For 7 crystals of space group Pm-3m, we calculated density and maximum zone-centre phonon frequency without LO shift with MACE-MPA-0+D3(BJ) as implemented in MACE 0.3.16, and the results are collected below.

```
crystal,density (g/cm³),"max. phonon at Γ, no LO shift (cm⁻¹)"
ScIn3N4,7.47,448.6
Sr3ZnO4,5.21,353.8
Ti3AlN,4.52,531.0
Ca3ZnO4,4.04,416.8
Ca3SnO,3.81,287.7
K8SeO3,2.39,244.8
K8SeS3,2.00,180.1
```

- Looking at the density, ScIn3N4 sits at the top with 7.47 g/cm³, while K8SeS3 is at the bottom with 2.00 g/cm³.
- If you compare crystals two at a time, the one with the higher density mostly also has the higher maximum zone-centre phonon frequency without LO shift.
- The tendency does not hold for ScIn3N4 compared with Ti3AlN. Although the density of ScIn3N4 is higher, at 7.47 g/cm³ against 4.52 g/cm³, its maximum zone-centre phonon frequency without LO shift of 448.6 cm⁻¹ is lower than the 531.0 cm⁻¹ of Ti3AlN.